The table lists the mean nearest-neighbour distance, density and formation energy of 11 crystals of space group C2/m that contain selenium, calculated with MACE-MPA-0 in MACE 0.3.16. The column of mean atomic mass follows from the chemical formula and was not calculated.

\begin{tabular}{lrrrr}
\hline
crystal & mean nearest-neighbour distance (Å) & density (g/cm³) & formation energy (eV/atom) & mean atomic mass (u) \\
\hline
Zn6SeS5 & 2.53 & 5.1 & -0.4862 & 52.63 \\
AlInSe3 & 2.58 & 5.0 & -0.6110 & 75.74 \\
TiPtSn2Se8 & 2.58 & 5.9 & -0.5134 & 92.68 \\
HfPtSn2Se8 & 2.61 & 6.4 & -0.5713 & 103.56 \\
ZrPtSn2Se8 & 2.62 & 5.9 & -0.5623 & 96.29 \\
Mg6ZnCdSe8 & 2.74 & 4.7 & -1.0332 & 59.71 \\
Hg2Pb3Se5 & 2.92 & 8.4 & -0.3496 & 141.76 \\
KHgSe & 2.97 & 5.5 & -0.6834 & 106.22 \\
TlBiSeS & 2.99 & 7.4 & -0.4507 & 131.10 \\
Pb5Se3S2 & 3.04 & 7.6 & -0.5615 & 133.70 \\
SnPb5Se6 & 3.07 & 7.6 & -0.5524 & 135.71 \\
\hline
\end{tabular}

No crystal here exceeds SnPb5Se6 in mean nearest-neighbour distance, and none falls below Zn6SeS5. A larger mean nearest-neighbour distance is, for the most part, accompanied by a higher mean atomic mass. Compare Mg6ZnCdSe8 and TiPtSn2Se8: the first has the larger mean nearest-neighbour distance, 2.74 Å against 2.58 Å, but its mean atomic mass is lower, 59.71 u against 92.68 u. For TiPtSn2Se8 2.58 Å, ZrPtSn2Se8 2.62 Å, HfPtSn2Se8 2.61 Å, the mean nearest-neighbour distance does not move steadily up or down as the changing element descends the group.